### Table of calculated work function, mean nearest-neighbour distance and density of states near the Fermi level: films with (010) faces

The work function, mean nearest-neighbour distance and density of states near the Fermi level of 10 films with (010) faces are listed in the table below. All values were calculated with PBEsol in VASP.

```
crystal,crystal structure,film,work function (eV),mean nearest-neighbour distance (Å),DOS within 0.2 eV of the Fermi level (states/eV per atom)
W6C5(010),C2/m,9.1 Å,4.8,2.11,0.5
RhWS2O2(010),Cmmm,4.0 Å,6.0,2.12,1.5
Zr2Hf3N5(010),Immm,6.8 Å,2.2,2.19,0.4
Zr4CN(010),Cmmm,11.5 Å,3.2,2.25,0.8
CoNi3Si2(010),P2_1/m,5.5 Å,5.0,2.28,0.8
Al2CoNi(010),Pmc2_1,4.9 Å,3.8,2.32,0.5
Ni2Pd(010),Immm,8.8 Å,5.0,2.47,1.7
Al2SbAs(010),Cm,7.9 Å,4.5,2.59,0.4
Ta3Mo2(010),Fmmm,4.6 Å,4.7,2.64,1.3
Pt2Mo(010),Immm,5.9 Å,4.9,2.71,1.4
```

A broad positive relation between work function and density of states near the Fermi level is seen: the crystals with a larger work function mostly show a higher density of states near the Fermi level. One deviation is seen for W6C5(010) compared with Zr4CN(010): the work function is larger for W6C5(010) (4.8 eV) than for Zr4CN(010) (3.2 eV), whereas the density of states near the Fermi level of W6C5(010) (0.5 states/eV per atom) is lower than that of Zr4CN(010) (0.8 states/eV per atom).